Calculated band gap and electron affinity of films that contain arsenic

Calculated values of band gap and electron affinity are given for 11 films that contain arsenic. All calculations were carried out in the unnamed code at the r2SCAN level. Prior to these calculations, the structures had been relaxed using PBEsol.

| crystal | crystal structure | film | band gap (eV) | electron affinity (eV) |
|---|---|---|---|---|
| In2SbAs(11-20) | R3m | 11.1 Å | 0.758 | 4.1 |
| AlGa2BAs4(11-20) | P3m1 | 5.8 Å | 0.421 | 4.9 |
| AlGaInAs3(110) | C222_1 | 11.0 Å | 0.461 | 4.2 |
| Ga3Sb2As(110) | Cmc2_1 | 8.3 Å | 1.329 | 3.7 |
| Ga5AsP4(11-20) | R3m | 3.9 Å | 2.037 | 3.7 |
| AlGaIn2As4(010) | Cm | 8.3 Å | 1.379 | 3.9 |
| MgSnAs2(11-20) | R3m | 4.3 Å | 1.527 | 4.1 |
| GaInAs2(11-20) | R3m | 8.3 Å | 1.371 | 3.8 |
| Ga2AsP(110) | I-42d | 13.7 Å | 1.087 | 4.3 |
| Ga3InSb2AsP(010) | Cm | 10.5 Å | 0.930 | 4.1 |
| GaAlAs2(11-20) | R3m | 14.0 Å | 1.086 | 4.3 |

For the subset of 4 crystals that contain aluminium, the average electron affinity amounts to 4.3 eV, whereas the other crystals average 4.0 eV. The electron affinities roughly run against the band gaps, with the smaller electron affinities found mostly among the crystals of larger band gap. A counterexample is MgSnAs2(11-20), whose band gap (1.527 eV) is larger than that of Ga3Sb2As(110) (1.329 eV) but whose electron affinity (4.1 eV) is larger than the value for Ga3Sb2As(110) (3.7 eV).